Here are the elastic constant C12 and elastic constant C11 I got for 9 crystals of space group P4/mmm. All values were calculated in LAMMPS 22 Jul 2025 with EAM.

| crystal | C12 (GPa) | C11 (GPa) |
|---|---|---|
| Fe4CoNi2Cu | 42 | 242 |
| AlAg | 60 | 135 |
| AgAu | 95 | 211 |
| NiCu2Ag | 99 | 127 |
| Al4CuPt | 100 | 71 |
| FePt | 141 | 318 |
| Ta2Al5Ag | 164 | 115 |
| Fe4Co5Ni | 168 | 203 |
| FeAuPd6 | 171 | 229 |

The lowest elastic constant C11 belonged to Al4CuPt (71 GPa) and the highest elastic constant C11 to FePt (318 GPa). There was no clear trend between the elastic constant C12 and the elastic constant C11 in this set. For the 4 crystals that contain iron, the elastic constant C11 averaged 248 GPa, compared with 132 GPa for the remaining ones.